# Calculated density, effective electron mass and band gap of crystals that contain beryllium

The following table gives calculated values of density, effective electron mass and band gap for 14 crystals that contain beryllium. All values were obtained with r2SCAN in the unnamed code.

| crystal | structure | density (g/cm³) | electron mass (mₑ) | band gap (eV) |
|---|---|---|---|---|
| CaBe3O4 | I-42m | 3.14 | 0.504 | 5.74 |
| Li2BeSnS4 | I-4 | 2.84 | 0.502 | 3.04 |
| BeSiN2 | Pna2_1 | 3.24 | 0.476 | 5.80 |
| ZnBeS2 | I-42d | 3.42 | 0.393 | 3.56 |
| MgBeSi2As4 | I-4 | 3.82 | 0.380 | 1.48 |
| BeSe | NiAs type | 4.92 | 0.379 | 0.76 |
| BeAl2SiN4 | I-42m | 3.25 | 0.374 | 4.04 |
| MgBeC | half-Heusler | 2.52 | 0.287 | 1.28 |
| Mg3BeC2 | Pn-3m | 2.49 | 0.263 | 1.07 |
| BeAg2SnS4 | I-4 | 4.62 | 0.212 | 1.41 |
| BeCd2Se3 | P3m1 | 5.25 | 0.143 | 1.40 |
| BeCd4Te4Se | R3m | 5.54 | 0.126 | 1.02 |
| BePbN2 | I-42d | 8.54 | 0.096 | 0.49 |
| BeAu2SnS4 | I-4 | 6.47 | 0.093 | 0.34 |

The effective electron mass is largest for CaBe3O4, at 0.504 mₑ, and smallest for BeAu2SnS4, at 0.093 mₑ. As a rule, though with some exceptions, the crystals with a larger effective electron mass are also those with a larger band gap. One departure concerns BeSe and BeAg2SnS4. With an effective electron mass of 0.379 mₑ, BeSe exceeds BeAg2SnS4 (0.212 mₑ), while its band gap, at 0.76 eV, is smaller than that of BeAg2SnS4, at 1.41 eV.